### Cadmium-doped crystals and their change in volume per atom, substitution energy and distance to the site's neighbours

So what's in the table: 9 cadmium-doped crystals, with change in volume per atom, substitution energy and distance to the site's neighbours for each, worked out using SevenNet-0 in SevenNet.

| crystal | crystal structure | defect | change in volume (%) | substitution energy (eV) | mean distance to neighbours (Å) |
|---|---|---|---|---|---|
| Al4CuRu | R-3m | Cd-doped, cell of 24 atoms | 1.38 | 0.743 | 2.647 |
| YInN2 | Imm2 | Cd-doped, cell of 32 atoms | -0.77 | 3.966 | 2.483 |
| LiF | I4/mmm | Cd-doped, +0.5% biaxial strain in the (001) plane, cell of 32 atoms | 7.64 | 4.738 | 2.324 |
| InAs | wurtzite | Cd-doped, cell of 36 atoms | -0.22 | 0.043 | 2.674 |
| AlB2 | P6/mmm | Cd-doped, cell of 24 atoms | 6.18 | 2.454 | 2.572 |
| MgCu2 | R-3m | Cd-doped, −1.5% biaxial strain in the (111) plane, cell of 24 atoms | 0.29 | 0.320 | 2.934 |
| FeBi2 | I4/mcm | Cd-doped, cell of 24 atoms | -1.63 | -0.210 | 3.334 |
| GaInSbP | P3m1 | Cd-doped, cell of 36 atoms | -0.95 | 0.023 | 2.710 |
| ScAlIn2N4 | P2/m | Cd-doped, −1% biaxial strain in the (001) plane, cell of 32 atoms | 0.16 | 0.543 | 2.350 |

Substitution energy and distance to the site's neighbours mostly pull in opposite directions in this table. Cd-doped AlB2 and Cd-doped ScAlIn2N4 don't follow the trend. The substitution energy of Cd-doped AlB2 is 2.454 eV, that of Cd-doped ScAlIn2N4 0.543 eV, yet Cd-doped AlB2 has the larger distance to the site's neighbours: 2.572 Å against 2.350 Å. The defects here are neutral, and their energies are for atoms exchanged with the pure elements.